# Table of density and volume per atom for crystals with the rock-salt structure that contain boron

Using the unnamed code, I obtained the density and volume per atom of 10 crystals with the rock-salt structure that contain boron at the PBE level. These calculated values are listed in the table. The mean atomic mass column requires no calculation, as it is determined by the formula of each crystal.

| crystal | density (g/cm³) | volume per atom (Å³) | mean atomic mass (u) |
|---|---|---|---|
| BBi | 9.9 | 18.4 | 109.89 |
| BN | 3.8 | 5.4 | 12.41 |
| ZrB | 5.7 | 14.8 | 51.02 |
| BSe | 5.7 | 13.0 | 44.89 |
| TlB | 10.3 | 17.4 | 107.59 |
| BC | 3.3 | 5.8 | 11.41 |
| BP | 3.4 | 10.1 | 20.89 |
| GaB | 5.5 | 12.1 | 40.27 |
| BaB | 4.2 | 29.3 | 74.07 |
| BAs | 5.8 | 12.3 | 42.87 |

The volume per atom ranges from 5.4 Å³ for BN to 29.3 Å³ for BaB. As a rule, though not without exception, a crystal with a larger volume per atom also has a higher mean atomic mass here. The trend breaks down for BC relative to BN. Its volume per atom is larger, at 5.8 Å³ against 5.4 Å³, but its mean atomic mass is lower, at 11.41 u against 12.41 u. The volume per atom increases steadily along the series BN 5.4 Å³, BP 10.1 Å³, BAs 12.3 Å³, in which a single element moves down its group.